The table below lists the Debye temperature and elastic constant C13 of 14 crystals that contain germanium, all calculated with MACE-MPA-0 in MACE.

```
crystal	structure	elastic Debye temperature (K)	C13 (GPa)
ZrGeO4	R-3m	526	181.25
SiGe5N8	I-4	629	145.70
HfTiSiGeO8	I-4m2	527	139.38
Mg2ZnGeO4	P4/mmm	488	111.55
BaSr2Ge3O9	P4/mmm	610	107.47
Ge3Sn3N8	R-3m	559	104.70
GaRh3Ge2	P6/mmm	365	98.64
Si7GeSnC7	P3m1	666	97.06
Sc2Zn4FeGe2	I4/mmm	339	71.16
Hf3Ge3N8	P-6	255	70.99
Si2Ge	I-4m2	436	58.03
GeSnS2	R-3m	277	56.57
SiGe2Sn	P-4m2	249	45.95
Ge2TeSe	R3m	168	20.29
```

Of all the crystals in the table, ZrGeO4 has the highest elastic constant C13 at 181.25 GPa, while Ge2TeSe has the lowest at 20.29 GPa. As a rule of thumb for this table, a higher Debye temperature goes along with a higher elastic constant C13, though not in every case. The tendency does not hold for Si7GeSnC7 and ZrGeO4. Although the Debye temperature of Si7GeSnC7 is higher (666 K against 526 K), its elastic constant C13 is lower than that of ZrGeO4 (97.06 GPa against 181.25 GPa).